For 8 point defects in crystals that contain calcium, the maximum atomic spin moment and gap between filled and empty levels listed here were calculated with HSE06, using VASP. Structural relaxation preceded these calculations and was done with r2SCAN.

```
crystal,crystal structure,defect,max. spin moment of an atom (μB),gap between filled and empty levels (eV)
CaCl2,fluorite,"Te-doped, cell of 48 atoms",0.43,1.0
CaCdC2O6,R-3,"Ag-doped, cell of 40 atoms",0.54,1.1
CaO,rock salt,3.7% Ge,0.73,0.7
CaWO4,I4_1/a,12.5% Bi,0.32,0.0
CaLi2SiO4,I-42m,"Ca-on-Li antisite, cell of 32 atoms",0.38,0.7
Na3CaYSe4,P-43m,"Ca-on-Y antisite, cell of 36 atoms",0.10,0.1
CaBe2As2,P-3m1,"As vacancy, cell of 44 atoms",0.07,0.1
CaZnF4,I4_1/a,"Zn vacancy, cell of 23 atoms",0.25,0.7
```

In general, a larger gap between filled and empty levels goes together with a larger maximum atomic spin moment, though not in every case. For Te-doped CaCl2, the gap between filled and empty levels of 1.0 eV exceeds the 0.7 eV of CaO with 3.7% Ge, yet its maximum atomic spin moment is smaller, 0.43 μB against 0.73 μB, contrary to the trend. The gap between filled and empty levels ranges from 0.0 eV for CaWO4 with 12.5% Bi to 1.1 eV for Ag-doped CaCdC2O6.